**Table of net spin moment per atom and work function for films that contain nitrogen**

For 12 films that contain nitrogen, I ran PBE calculations in GPAW 26.7.0 and collected the net spin moment per atom and work function in the table below.

```json
[
  {"crystal": "FeCoN(100)", "crystal structure": "Pmn2_1", "film": "5.6 Å", "net moment per atom (μB)": 0.807, "work function (eV)": 4.6},
  {"crystal": "V2Mo3N5(11-20)", "crystal structure": "–", "film": "7 Å, V at the surface", "net moment per atom (μB)": 0.229, "work function (eV)": 3.9},
  {"crystal": "Ta3V2N5(10-10)", "crystal structure": "–", "film": "8 Å, V at the surface", "net moment per atom (μB)": 0.299, "work function (eV)": 3.8},
  {"crystal": "Nb2MoN3(10-10)", "crystal structure": "–", "film": "8 Å, Mo at the surface", "net moment per atom (μB)": 0.207, "work function (eV)": 3.8},
  {"crystal": "Ti2CrN3(10-10)", "crystal structure": "P-3m1", "film": "5.2 Å", "net moment per atom (μB)": 0.135, "work function (eV)": 3.7},
  {"crystal": "Ta5V2N7(11-20)", "crystal structure": "–", "film": "10 Å, V at the surface", "net moment per atom (μB)": 0.229, "work function (eV)": 4.0},
  {"crystal": "Cr2W3N5(11-20)", "crystal structure": "–", "film": "7 Å, Cr at the surface", "net moment per atom (μB)": 0.488, "work function (eV)": 4.0},
  {"crystal": "ZrTiCrN3(010)", "crystal structure": "Imm2", "film": "4.4 Å", "net moment per atom (μB)": 0.461, "work function (eV)": 3.2},
  {"crystal": "TaFeN2(11-20)", "crystal structure": "P-6m2", "film": "7.4 Å", "net moment per atom (μB)": 0.714, "work function (eV)": 4.2},
  {"crystal": "Ti2Mo3N5(11-20)", "crystal structure": "–", "film": "7 Å, Ti at the surface", "net moment per atom (μB)": 0.075, "work function (eV)": 3.7},
  {"crystal": "Ta2VN3(11-20)", "crystal structure": "–", "film": "9 Å, V at the surface", "net moment per atom (μB)": 0.271, "work function (eV)": 4.0},
  {"crystal": "Sc2TiN3(001)", "crystal structure": "–", "film": "14 Å, Ti at the surface", "net moment per atom (μB)": 0.000, "work function (eV)": 3.1}
]
```

There is a tendency for the net spin moment per atom to be larger where the work function is larger. An exception to this is V2Mo3N5(11-20) compared with ZrTiCrN3(010). Its work function is larger (3.9 eV against 3.2 eV), and still its net spin moment per atom (0.229 μB) is smaller than that of ZrTiCrN3(010) (0.461 μB).

For the 4 crystals that contain titanium, the mean net spin moment per atom comes to 0.168 μB, compared with 0.406 μB for all other entries. The extremes of the net spin moment per atom are FeCoN(100) at 0.807 μB and Sc2TiN3(001) at 0.000 μB.